Calculations with BLYP in VASP give the density of states near the Fermi level and work function of 7 films with (110) faces, collected in the table below. These values rest on structures that had already been relaxed with a different method, PBE.

| crystal | crystal structure | film | DOS within 0.2 eV of the Fermi level (states/eV per atom) | work function (eV) |
|---|---|---|---|---|
| Li2Ag3Pb5(110) | – | 13 Å, Li at the surface | 0.3 | 3.277 |
| AgPb(110) | – | 13 Å, Ag at the surface | 0.4 | 3.667 |
| Ag3Au2Pb5(110) | – | 13 Å, Au at the surface | 0.5 | 3.796 |
| Ag3Hg2Pb5(110) | – | 13 Å, Hg at the surface | 0.5 | 3.842 |
| Sn(110) | fcc | 5.1 Å | 0.7 | 3.882 |
| MnPtSb(110) | half-Heusler | 4.4 Å | 0.7 | 4.112 |
| Ti2SiGe(110) | P2/m | 9.1 Å | 0.8 | 4.158 |

By and large, the larger the work function, the higher the density of states near the Fermi level. The 4 crystals that contain lead have a mean density of states near the Fermi level of 0.4 states/eV per atom, the others one of 0.7 states/eV per atom.